## Computed maximum atomic spin moment and maximum gap near the Fermi level for a set of fluorine interstitials in crystals that contain oxygen

Below are 6 fluorine interstitials in crystals that contain oxygen with their maximum atomic spin moment and maximum gap near the Fermi level. Every value comes from a PBE calculation in GPAW. The geometries are those obtained by relaxing each crystal with PBEsol.

| crystal | crystal structure | defect | max. spin moment of an atom (μB) | max. gap near the Fermi level (eV) |
|---|---|---|---|---|
| SiGeO4 | Cmmm | F interstitial, cell of 25 atoms | 0.406 | 1.573 |
| GeO2 | P4_12_12 | F interstitial, cell of 25 atoms | 0.373 | 2.587 |
| LiAlO2 | R-3m | F interstitial, −0.75% biaxial strain in the (0001) plane, cell of 29 atoms | 0.319 | 4.806 |
| Li8TiO6 | P6_3cm | F interstitial, cell of 31 atoms | 0.315 | 2.690 |
| ZrHfTiGeO8 | I-4 | F interstitial, cell of 25 atoms | 0.153 | 2.802 |
| HfTiO4 | P2_1/m | F interstitial, cell of 25 atoms | 0.124 | 3.274 |

The F interstitial in LiAlO2 has the largest maximum gap near the Fermi level in the table, 4.806 eV, and the F interstitial in SiGeO4 has the smallest, at 1.573 eV. As a rule, though not without exceptions, a larger maximum gap near the Fermi level goes with a smaller maximum atomic spin moment in this table. The F interstitial in LiAlO2 and the F interstitial in ZrHfTiGeO8 go against the tendency. With 4.806 eV against 2.802 eV, the maximum gap near the Fermi level of the F interstitial in LiAlO2 is larger, while its maximum atomic spin moment, 0.319 μB, is larger than that of the F interstitial in ZrHfTiGeO8, 0.153 μB.